# Distance to the site's neighbours, substitution energy and change in volume per atom of cobalt-doped crystals: calculated values

Each row of the table is one of 14 cobalt-doped crystals. The columns give distance to the site's neighbours, substitution energy and change in volume per atom, calculated with PBE and the unnamed program.

| crystal | crystal structure | defect | mean distance to neighbours (Å) | substitution energy (eV) | change in volume (%) |
|---|---|---|---|---|---|
| GaInSbN | R3m | Co-doped, cell of 28 atoms | 1.7896 | −0.12 | −3.0 |
| ZrTi2PdSi4 | Pm | Co-doped, cell of 32 atoms | 2.4676 | 0.12 | −1.7 |
| Cr4AlCuS8 | F-43m | Co-doped, cell of 28 atoms | 2.3203 | 1.05 | −1.6 |
| NiPtSiGe | Pm | Co-doped, cell of 32 atoms | 2.5761 | 0.49 | −1.5 |
| NiSi2 | fluorite | Co-doped, cell of 24 atoms | 2.3215 | −0.63 | −1.1 |
| Au | fcc | Co-doped, cell of 27 atoms | 2.8834 | 0.86 | −1.1 |
| KFeTe2 | C2/c | Co-doped, +3% biaxial strain in the (010) plane, cell of 32 atoms | 2.5204 | 0.46 | −1.0 |
| Pd2Pt | P-3m1 | Co-doped, cell of 24 atoms | 2.7521 | 0.16 | −0.8 |
| KMn2As2 | I4/mmm | Co-doped, cell of 25 atoms | 2.3638 | 0.11 | −0.4 |
| FePd | R-3m | Co-doped, cell of 32 atoms | 2.6871 | 0.02 | −0.2 |
| Fe | I4/mmm | Co-doped, cell of 32 atoms | 2.4823 | 0.17 | −0.2 |
| HfFe2 | cubic Laves | Co-doped, cell of 24 atoms | 2.4736 | 0.01 | −0.1 |
| ScAlGa2N4 | P-42m | Co-doped, cell of 32 atoms | 1.9623 | 4.31 | 0.2 |
| NaLiAg2O2 | C2/c | Co-doped, cell of 24 atoms | 1.9875 | 3.11 | 1.3 |

- Of all the crystals, Co-doped Au has the largest distance to the site's neighbours, with 2.8834 Å. At the other end stands Co-doped GaInSbN, with 1.7896 Å.
- Sorting by the distance to the site's neighbours does not put the substitution energy in any clear order. The two quantities appear unrelated here.
- Consider only the 3 crystals that contain palladium. Their mean distance to the site's neighbours comes to 2.6356 Å. The remaining crystals give a mean of 2.3346 Å.

The defects are neutral. Their energies are for atoms exchanged with the pure elements.